Table of band gaps, crystals of space group Pm that contain oxygen

Calculated values (PBE0@PBE, GPAW 26.7.0) of the band gaps are tabulated for 7 crystals of space group Pm that contain oxygen. The calculations used structures previously relaxed with PBEsol. Unlike the other columns, the mean atomic mass is fixed by the formula.

```
crystal     mean atomic mass (u)  band gap (eV)
CsLiH2O2                   28.98           5.51
Ca2ZrSnO6                  38.61           5.07
Na2TaNbO6                  41.58           4.68
CdPbS2O6                   47.97           4.63
Mg2ZnCdO4                  36.30           3.51
MgCd3Sn2O8                 51.92           3.13
MgCdSn2O4                  54.77           2.09
```

- The largest band gap in the table is found for CsLiH2O2 (5.51 eV), the smallest for MgCdSn2O4 (2.09 eV).
- Where the mean atomic mass is higher, the band gap is mostly smaller.
- Na2TaNbO6 and Mg2ZnCdO4 run against this. Na2TaNbO6 has the higher mean atomic mass (41.58 u against 36.30 u), but its band gap, 4.68 eV, is larger than the 3.51 eV of Mg2ZnCdO4.